### Table of density of states near the Fermi level, distance to the site's neighbours and change in volume per atom for point defects in crystals that contain nitrogen

This table collects the calculated density of states near the Fermi level, distance to the site's neighbours and change in volume per atom of 8 point defects in crystals that contain nitrogen. All values come from PBE calculations carried out in VASP.

\begin{tabular}{lrrrrr}
\hline
crystal & crystal structure & defect & DOS within 0.4 eV of the Fermi level (states/eV per atom) & mean distance to neighbours (Å) & change in volume (\%) \\
\hline
TaMo2N3 & Pmm2 & 12.5\% Nb & 0.44 & 2.21 & -0.050 \\
ZrHf2N2 & R-3m & 14.3\% Ti & 0.44 & 2.25 & -0.968 \\
HfTiN2 & P4/mmm & O-doped, cell of 32 atoms & 0.41 & 2.29 & 0.179 \\
Zr2HfTiN4 & R3m & 12.5\% Ta & 0.35 & 2.22 & -0.831 \\
Zr2HfN3 & P-3m1 & Nb-doped, cell of 24 atoms & 0.33 & 2.28 & -0.646 \\
ZrHfN2 & C2/m & 12.5\% O & 0.32 & 2.35 & 0.207 \\
Hf2CN & P4/mmm & 12.5\% S & 0.23 & 2.47 & 2.853 \\
ZrAlN2 & P-3m1 & 25\% C & 0.21 & 2.21 & 4.065 \\
\hline
\end{tabular}

Crystals with a higher density of states near the Fermi level tend to have a smaller change in volume per atom. The tendency does not hold for TaMo2N3 with 12.5% Nb and Zr2HfTiN4 with 12.5% Ta. Here the crystal with the higher density of states near the Fermi level, TaMo2N3 with 12.5% Nb (0.44 states/eV per atom against 0.35 states/eV per atom), has the larger change in volume per atom (-0.050 % against -0.831 %).